**Computed values of distance to the site's neighbours and gap between filled and empty levels for point defects in crystals that contain sodium**

The table lists the distance to the site's neighbours and gap between filled and empty levels of 7 point defects in crystals that contain sodium, as calculated with PBE in the unnamed plane-wave code.

| crystal | crystal structure | defect | mean distance to neighbours (Å) | gap between filled and empty levels (eV) |
|---|---|---|---|---|
| NaLiNbSbO6 | R3 | Mo-doped, cell of 40 atoms | 1.98 | 0.0 |
| Na3ScCl6 | P2_1/c | In-doped, cell of 40 atoms | 2.56 | 3.8 |
| Na2O | antifluorite | Li-doped, cell of 48 atoms | 2.29 | 1.9 |
| NaHO | – | 25% P, sheet | 1.42 | 0.0 |
| RbNaH2O2 | Pm | Cs-doped, cell of 36 atoms | 3.27 | 2.5 |
| NaSrIn3P4 | P-43m | Pt-doped, cell of 36 atoms | 2.41 | 0.1 |
| Na3SbSeS3 | R3m | Mo-doped, cell of 32 atoms | 2.29 | 0.0 |

The distance to the site's neighbours is mostly larger where the gap between filled and empty levels is larger. Against this trend, the distance to the site's neighbours of In-doped Na3ScCl6 (2.56 Å) is smaller than that of Cs-doped RbNaH2O2 (3.27 Å), even though the gap between filled and empty levels of In-doped Na3ScCl6 (3.8 eV) is larger than that of Cs-doped RbNaH2O2 (2.5 eV).